Calculated effective hole mass, minimum direct gap and effective electron mass of crystals of space group P-43m

The table lists the effective hole mass, minimum direct gap and effective electron mass of 10 crystals of space group P-43m, calculated with WC in FLEUR. Each structure was first relaxed with PBEsol. Mean atomic mass comes from the formula, not from the calculations.

\begin{tabular}{lrrrr}
\hline
crystal & hole mass (mₑ) & minimum direct gap (eV) & electron mass (mₑ) & mean atomic mass (u) \\
\hline
Ti4PdPt3Sn4 & 0.78 & 0.8 & 1.32 & 113.2 \\
NbAu3Se4 & 0.40 & 0.9 & 0.19 & 125.0 \\
Ti4PdPt3Ge4 & 0.71 & 0.9 & 0.54 & 97.8 \\
VCu3Se4 & 0.57 & 1.2 & 1.48 & 69.7 \\
VCu3S4 & 0.69 & 1.4 & 1.65 & 46.2 \\
B4PN3 & 0.42 & 1.6 & 0.35 & 14.5 \\
SiSn3C4 & 0.50 & 1.7 & 0.55 & 54.0 \\
NbCu3Se4 & 0.58 & 1.8 & 1.05 & 74.9 \\
TaCu3S4 & 0.77 & 2.3 & 1.24 & 62.5 \\
GaAl3N4 & 0.63 & 3.3 & 0.46 & 25.8 \\
\hline
\end{tabular}

- The minimum direct gap ranges from 0.8 eV for Ti4PdPt3Sn4 to 3.3 eV for GaAl3N4.
- Broadly, minimum direct gap and mean atomic mass run opposite, so a larger minimum direct gap usually means a lower mean atomic mass.
- The trend fails for NbCu3Se4 against VCu3S4. With the larger minimum direct gap (1.8 eV against 1.4 eV), NbCu3Se4 has the higher mean atomic mass (74.9 u against 46.2 u).
- A further exception concerns TaCu3S4 and B4PN3. Although the minimum direct gap of TaCu3S4 is larger (2.3 eV against 1.6 eV), its mean atomic mass is higher (62.5 u against 14.5 u).